I calculated the formation energy, lattice parameter a and maximum zone-centre phonon frequency without LO shift of 10 crystals with the antifluorite structure with LDA. The program used was SIESTA. The results are collected in the table.

```
crystal  formation energy (eV/atom)  a (Å)  max. phonon at Γ, no LO shift (cm⁻¹)
In2Cd                          0.06   6.74                                129.82
In2Pt                         -0.46   6.34                                144.80
Cd2Pt                         -0.13   6.26                                153.68
In2Pd                         -0.39   6.31                                158.83
Ga2Pd                         -0.41   5.86                                187.30
Al2Cu                         -0.16   5.69                                294.01
Pt2Si                         -0.71   5.65                                344.40
Al2Co                         -0.33   5.56                                345.40
Ni2Si                         -0.41   5.20                                420.44
Co2P                          -0.68   5.06                                443.77
```

The columns for lattice parameter a and maximum zone-centre phonon frequency without LO shift show a trend. The maximum zone-centre phonon frequency without LO shift mostly decreases as the lattice parameter a increases. One exception can be seen when In2Pd is compared with Cd2Pt. In2Pd has the larger lattice parameter a, 6.31 Å against 6.26 Å. But its maximum zone-centre phonon frequency without LO shift is higher, 158.83 cm⁻¹ against 153.68 cm⁻¹. Of all crystals in the table, Co2P has the highest maximum zone-centre phonon frequency without LO shift, at 443.77 cm⁻¹. In2Cd has the lowest maximum zone-centre phonon frequency without LO shift, at 129.82 cm⁻¹.